This table gives the minimum direct gaps of 9 crystals of three elements. The figures were calculated, using HSE06 within the unnamed code. Structural relaxation was carried out earlier with PBE and not repeated for these calculations. Bear in mind that the mean atomic mass is a property of the formula alone and not an output of the calculations.

| crystal | mean atomic mass (u) | minimum direct gap (eV) |
|---|---|---|
| Li2SnF6 (P-31m) | 27.40 | 7.39 |
| ScB3O6 (C2) | 17.34 | 6.48 |
| MgTiO3 (R-3) | 24.03 | 5.26 |
| AlGaO3 (Cm) | 28.94 | 4.90 |
| ScGaO3 (Cm) | 32.54 | 4.61 |
| Ag2SnF6 (P-31m) | 49.83 | 3.43 |
| Mg3CdO4 (P2/m) | 31.17 | 3.33 |
| Sc4AlN5 (C2/m) | 27.68 | 2.44 |
| ScBiO3 (I4/mcm) | 60.39 | 2.18 |

There is a tendency, rather than a strict rule, for a larger minimum direct gap to accompany a lower mean atomic mass. The trend does not hold for ScGaO3 and Sc4AlN5. Although the minimum direct gap of ScGaO3 is larger (4.61 eV against 2.44 eV), its mean atomic mass of 32.54 u is higher than the 27.68 u of Sc4AlN5. Of the crystals listed, Li2SnF6 has the largest minimum direct gap (7.39 eV) and ScBiO3 the smallest (2.18 eV).